## Maximum zone-centre phonon frequency without LO shift, elastic constant C33 and elastic constant C13 for a set of crystals that contain indium

The following table gathers 9 crystals that contain indium, together with their maximum zone-centre phonon frequency without LO shift, elastic constant C33 and elastic constant C13 as calculated at the PBE+D3(BJ) level in CP2K.

| crystal | structure | max. phonon at Γ, no LO shift (cm⁻¹) | C33 (GPa) | C13 (GPa) |
|---|---|---|---|---|
| GaInO3 | P6_3/mmc | 645.94 | 264.1 | 123 |
| In2PN | P-4m2 | 431.44 | 114.7 | 71 |
| AlInP2 | P-4m2 | 418.91 | 107.5 | 59 |
| AlInAs2 | P-4m2 | 350.68 | 89.6 | 49 |
| AlInS3 | P6_3/mmc | 446.63 | 163.9 | 47 |
| InBSbAs | R3m | 599.31 | 167.3 | 35 |
| GaInSbP | R3m | 330.54 | 114.3 | 29 |
| InTlSbN | P3m1 | 487.77 | 78.0 | 27 |
| Ga2In2Bi3As | R3m | 223.00 | 77.9 | 24 |

The maximum zone-centre phonon frequency without LO shift is highest for GaInO3, at 645.94 cm⁻¹, and lowest for Ga2In2Bi3As, at 223.00 cm⁻¹. Crystals with a higher maximum zone-centre phonon frequency without LO shift tend to have a higher elastic constant C33 as well. You can see an exception in InTlSbN and GaInSbP: InTlSbN has the higher maximum zone-centre phonon frequency without LO shift of the two, 487.77 cm⁻¹ compared with 330.54 cm⁻¹, and still its elastic constant C33 (78.0 GPa) is lower than that of GaInSbP (114.3 GPa).